### Calculated band gap and effective electron mass for crystals of four elements

The following table gives the band gap and effective electron mass of 15 crystals of four elements. The values are results of PBE calculations carried out in CP2K 2026.2. Structural relaxation preceded these calculations and was done with PBEsol. Mean atomic masses were obtained from the formulae rather than computed.

| crystal | structure | band gap (eV) | electron mass (mₑ) | mean atomic mass (u) |
|---|---|---|---|---|
| Ti4Pt4SnPb3 | P-43m | 0.821 | 0.6 | 143 |
| Zn6CdHgS8 | P3m1 | 0.912 | 0.2 | 60 |
| Ba2Bi2Se3O2 | C2/m | 1.282 | 0.3 | 107 |
| ZnCdSiTe4 | Ama2 | 1.382 | 0.7 | 102 |
| TiPbBi2O6 | Pmm2 | 1.391 | 0.6 | 77 |
| CsRbPb2Br6 | P4/mmm | 1.668 | 0.2 | 111 |
| NbGe2SbO6 | Amm2 | 1.687 | 0.4 | 46 |
| Al2Ga5InN8 | I-4m2 | 1.796 | 0.2 | 39 |
| ZnGa2Se2S2 | C2 | 1.826 | 0.2 | 61 |
| Cs12Br5Cl3O2 | R32 | 2.164 | 0.4 | 97 |
| Ba2HfTiO6 | Pmm2 | 2.351 | 1.6 | 60 |
| LaAl2BiO6 | Imm2 | 2.857 | 0.4 | 50 |
| Al2InB5N8 | I-4m2 | 3.131 | 0.5 | 21 |
| Mg2HfSnO6 | R3 | 3.537 | 0.4 | 44 |
| HfSiCO6 | P1 | 4.775 | 1.8 | 35 |

Of the crystals in the table, HfSiCO6 has the largest band gap, at 4.775 eV, and Ti4Pt4SnPb3 the smallest, at 0.821 eV. Sorting the table by mean atomic mass shows the band gap decreasing for the most part. A departure from this is found for CsRbPb2Br6 and Zn6CdHgS8. Although the mean atomic mass of CsRbPb2Br6 is higher (111 u versus 60 u), its band gap is larger (1.668 eV versus 0.912 eV). The same holds for Cs12Br5Cl3O2 relative to NbGe2SbO6. Its mean atomic mass is higher (97 u against 46 u), while its band gap is larger (2.164 eV against 1.687 eV). A mean band gap of 3.554 eV is found for the 3 crystals that contain hafnium, and of 1.743 eV for the rest. Calculations of this kind do not show whether all of these crystals can be made, and some of them exist only on paper.